# Crystals of four elements: formation energy, minimum optical phonon frequency and volume per atom

Below are formation energy, minimum optical phonon frequency and volume per atom for 6 crystals of four elements. These are calculated values, obtained with LAK in VASP.

| crystal | formation energy (eV/atom) | min. optical phonon at Γ (cm⁻¹) | volume per atom (Å³) |
|---|---|---|---|
| K2Ca2BiAs (P4mm) | -0.82 | 50.76 | 37.5 |
| Al2InAsP2 (P3m1) | -0.57 | 82.36 | 23.6 |
| Ca2TiSnO6 (Fm-3m) | -2.92 | -232.52 | 12.4 |
| YScAlN3 (P3m1) | -1.59 | 148.60 | 11.6 |
| LaYAl2O6 (R32) | -3.63 | -69.96 | 10.8 |
| HfSi2GeO8 (Immm) | -2.72 | 75.43 | 9.5 |

The highest minimum optical phonon frequency is found for YScAlN3, with 148.60 cm⁻¹. The lowest is found for Ca2TiSnO6, with -232.52 cm⁻¹. In most cases, the crystal with the higher minimum optical phonon frequency also has the higher formation energy. The tendency does not hold for YScAlN3 and K2Ca2BiAs. Here YScAlN3 has the higher minimum optical phonon frequency, 148.60 cm⁻¹ against 50.76 cm⁻¹, but a lower formation energy, -1.59 eV/atom against -0.82 eV/atom. The 3 crystals that contain oxygen have a mean minimum optical phonon frequency of -75.68 cm⁻¹. The others have a mean of 93.91 cm⁻¹. Imaginary phonon frequencies are given as negative numbers in this table. Where one appears, the structure is not stable in this form.